# Calculated maximum zone-centre phonon frequency without LO shift, density and mean nearest-neighbour distance of crystals that contain indium

This table summarizes maximum zone-centre phonon frequency without LO shift, density and mean nearest-neighbour distance of 10 crystals that contain indium, as computed at the SevenNet-0 level with SevenNet. Mean atomic mass is derived from composition, not from the calculations.

| crystal | mean atomic mass (u) | max. phonon at Γ, no LO shift (cm⁻¹) | density (g/cm³) | mean nearest-neighbour distance (Å) |
|---|---|---|---|---|
| SrLaInO4 (I4mm) | 58 | 649 | 6.1 | 2.1903 |
| InAgO (C2/m) | 80 | 487 | 6.6 | 2.1647 |
| AlIn2Sb2As (Imm2) | 96 | 296 | 5.0 | 2.6998 |
| YAlIn2N4 (Cmmm) | 50 | 575 | 6.8 | 2.2428 |
| HfMnIn2Si2 (P-3m1) | 87 | 175 | 7.8 | 2.8426 |
| AlGaIn2S6 (R3) | 52 | 334 | 4.2 | 2.4544 |
| InCuSn2O6 (Amm2) | 51 | 745 | 6.2 | 2.0227 |
| Hf2InAgO6 (I-42m) | 68 | 813 | 8.7 | 2.1515 |
| Sc6InN7 (R-3m) | 34 | 638 | 4.9 | 2.2559 |
| InAuPd (P6_3/mmc) | 139 | 149 | 12.7 | 2.7582 |

Crystals with a higher maximum zone-centre phonon frequency without LO shift tend to have a smaller mean nearest-neighbour distance. This does not hold for Sc6InN7 and InAgO: Sc6InN7 has the higher maximum zone-centre phonon frequency without LO shift (638 cm⁻¹ against 487 cm⁻¹), but its mean nearest-neighbour distance is larger (2.2559 Å against 2.1647 Å).

Crystals that contain oxygen (4 in total) have a mean maximum zone-centre phonon frequency without LO shift of 674 cm⁻¹, against 361 cm⁻¹ for the others. Across the set, maximum zone-centre phonon frequency without LO shift spans 149 cm⁻¹ (InAuPd) to 813 cm⁻¹ (Hf2InAgO6).